### The mean nearest-neighbour distance, effective electron mass, minimum direct gap and density of crystals of three elements

This section treats 10 crystals of three elements. The table gives their mean nearest-neighbour distance, effective electron mass, minimum direct gap and density, each computed with r2SCAN in VASP.

```
crystal    structure  mean nearest-neighbour distance (Å)  electron mass (mₑ)  minimum direct gap (eV)  density (g/cm³)
AlB5N6            R3                                 1.59                 0.4                      6.2              3.5
SnSiO4           I-4                                 1.68                 0.6                      4.2              3.3
Na3TlF6        Fm-3m                                 2.32                 0.7                      4.2              4.1
NbGaO4          P2/c                                 1.92                 1.1                      3.7              5.9
Ge2N2O          Imm2                                 1.80                 0.3                      3.5              4.5
Mg3Se2S        P-3m1                                 2.68                 0.3                      3.5              3.7
K6ZnTe4       P6_3mc                                 3.15                 0.3                      2.0              3.1
Bi4S3O3         P2/m                                 2.50                 0.3                      0.8              7.8
ZrGeTe4       Cmc2_1                                 2.74                 0.4                      0.7              5.9
Si5Ge3Sn2         Cm                                 2.42                 0.2                      0.6              4.2
```

A larger minimum direct gap tends to go with a smaller mean nearest-neighbour distance in this table. Compare K6ZnTe4 with Si5Ge3Sn2. The minimum direct gap of K6ZnTe4 is larger (2.0 eV against 0.6 eV), while its mean nearest-neighbour distance is larger (3.15 Å against 2.42 Å). Among these crystals, K6ZnTe4 has the largest mean nearest-neighbour distance, 3.15 Å, and AlB5N6 the smallest, 1.59 Å.